# Computed density, formation energy and volume per atom for crystals of space group P3m1 that contain carbon

For 16 crystals of space group P3m1 that contain carbon, the density, formation energy and volume per atom were calculated with PBE in GPAW. The results are given in the following table. The mean atomic mass listed in the table is obtained from the formula and not from the calculations.

```
crystal      density (g/cm³)  formation energy (eV/atom)  mean atomic mass (u)  volume per atom (Å³)
Ti3CO8                  1.94                       -2.41                    24                20.198
Si6GeC                  2.88                        0.26                    32                18.275
Si12Sn3C                3.45                        0.20                    44                21.215
HfSi7C8                 4.36                       -0.16                    29                11.214
Si3Ge4Sn2C              4.62                        0.38                    62                22.453
WSi3C4                  5.88                        0.03                    40                11.162
Ti3Al2Mo3C4             5.91                       -0.50                    44                12.481
Sn3C                    6.29                        0.54                    92                24.315
HfVAlC                  7.77                       -0.55                    67                14.347
ZrTaAlC                 8.18                       -0.64                    78                15.787
TiTaC                   9.85                       -0.63                    80                13.531
ZrTaC                  10.24                       -0.60                    95                15.357
ZrHf2C2N               10.78                       -1.28                    81                12.479
HfW2Mo3C6              11.60                       -0.17                    76                10.806
TaNb2WC2               11.64                       -0.48                    96                13.659
HfTaC                  13.62                       -0.62                   124                15.095
```

As a rule, though not without exceptions, the crystals with the higher mean atomic mass are also those with the higher density. This does not hold for Sn3C and HfW2Mo3C6. The mean atomic mass is 92 u for Sn3C and 76 u for HfW2Mo3C6, whereas the density is 6.29 g/cm³ for Sn3C and 11.60 g/cm³ for HfW2Mo3C6, so that the density of Sn3C is lower. Although the atoms of Sn3C are heavier, its density is lower than that of HfW2Mo3C6. This follows from the larger volume per atom: 24.315 Å³ for Sn3C and 10.806 Å³ for HfW2Mo3C6.